**Calculated distance to the site's neighbours and density of states near the Fermi level of point defects in crystals that contain nickel**

The table below gives the distance to the site's neighbours and density of states near the Fermi level of 11 point defects in crystals that contain nickel, calculated with PBE in SIESTA.

```
crystal	crystal structure	defect	mean distance to neighbours (Å)	DOS within 0.4 eV of the Fermi level (states/eV per atom)
Al4NiCu3	P4/mmm	25% In	2.929	0.3
NiSi2	fluorite	Al-doped, cell of 24 atoms	2.405	0.3
FeNi3	Cmmm	16.7% Cu	2.516	1.0
Al2NiCu	P4/mmm	12.5% Pt	2.581	0.2
Al3Ni2	R-3m	25% Cu	2.669	0.6
NiPt4Si5	P3m1	20% Al	2.541	0.4
MnNi2Sb	Heusler	25% Li	2.681	0.4
CoNi2Si6	P-3m1	12.5% Cu	2.416	0.2
Ni3Cu3Sn2	P-6m2	11.1% Ag	2.756	0.6
Al4Ni3Pt	P4/mmm	16.7% Ag	2.605	0.4
MgNi2O4	I4_1/a	12.5% Mn	1.924	0.4
```

Of the crystals in the table, Al4NiCu3 with 25% In has the largest distance to the site's neighbours, at 2.929 Å, and MgNi2O4 with 12.5% Mn has the smallest distance to the site's neighbours, at 1.924 Å. There is no evident connection between the density of states near the Fermi level and the distance to the site's neighbours among these crystals. Of the crystals in the table, 3 contain copper. Their mean distance to the site's neighbours is 2.755 Å, while that of the others is 2.470 Å.